For 13 point defects in crystals that contain boron, the outward shift of the neighbours and gap between filled and empty levels given below were calculated at the PBEsol level using the unnamed plane-wave code.

```
crystal     crystal structure                                                                                            defect  mean outward shift of neighbours (Å)  gap between filled and empty levels (eV)
B3Sb2P                   P3m1  P-on-B antisite (next to 3 P and 1 Sb), +1% biaxial strain in the (0001) plane, cell of 54 atoms                                  0.27                                      0.31
Mg3BN3                 P4/mmm                                                                       B vacancy, cell of 55 atoms                                  0.29                                      0.00
BaAl2B2O7                 R32                                                         O vacancy (2-fold site), cell of 47 atoms                                 -0.32                                      3.49
NaMgBO3                  C2/c                                                               Mg-on-Na antisite, cell of 36 atoms                                 -0.11                                      0.00
GaBO3                    R-3c                                                                       B vacancy, cell of 39 atoms                                  0.04                                      0.21
BN                   wurtzite                                                                       N vacancy, cell of 35 atoms                                  0.03                                      0.00
AlBN2                  Pmc2_1                                                N vacancy (next to 2 Al and 2 B), cell of 63 atoms                                  0.01                                      0.30
AlGa2BAs4                P3m1                                                  B-on-Ga antisite (site 1 of 2), cell of 32 atoms                                 -0.25                                      0.00
Ga4BSb2As3                R3m                                                  B-on-Ga antisite (site 1 of 4), cell of 40 atoms                                 -0.26                                      0.00
KZn2BBr2O3                R32                                                                       B vacancy, cell of 35 atoms                                  0.06                                      0.05
BC2N                   P222_1                              N vacancy, −0.8% biaxial strain in the (010) plane, cell of 63 atoms                                  0.07                                      0.25
FeBO3                    R-3c                                                                B-on-Fe antisite, cell of 40 atoms                                 -0.07                                      0.71
GaB2As2N                 P3m1                                                                B-on-Ga antisite, cell of 54 atoms                                 -0.30                                      0.00
```

Within this set, the gap between filled and empty levels shows no consistent dependence on the outward shift of the neighbours. Among the crystals listed, the B vacancy in Mg3BN3 has the largest outward shift of the neighbours (0.29 Å) and the O vacancy in BaAl2B2O7 the smallest (-0.32 Å).